A computational survey of maximum shift of a host atom and defect formation energy in bromine interstitials

For 6 bromine interstitials, the maximum shift of a host atom and defect formation energy given below were computed with MACE at the MACE-MPA-0 level.

| crystal | crystal structure | defect | max. shift of a host atom (Å) | defect formation energy (eV) |
|---|---|---|---|---|
| SrCaPBr | P4/mmm | Br interstitial, cell of 33 atoms | 2.9 | −0.6 |
| Sc2PBr3 | P4/mmm | Br interstitial, cell of 25 atoms | 0.6 | 0.1 |
| Rb2PtBr6 | Fm-3m | Br interstitial, cell of 37 atoms | 0.6 | 0.5 |
| K3BrCl2 | P-6m2 | Br interstitial, cell of 25 atoms | 2.8 | 0.6 |
| KBrO3 | R3m | Br interstitial, cell of 46 atoms | 1.5 | 0.8 |
| BeBr2 | P3_121 | Br interstitial, cell of 28 atoms | 1.2 | 2.7 |

The defect formation energy ranges from −0.6 eV for the Br interstitial in SrCaPBr to 2.7 eV for the Br interstitial in BeBr2. No consistent trend connects the defect formation energy with the maximum shift of a host atom in the present data.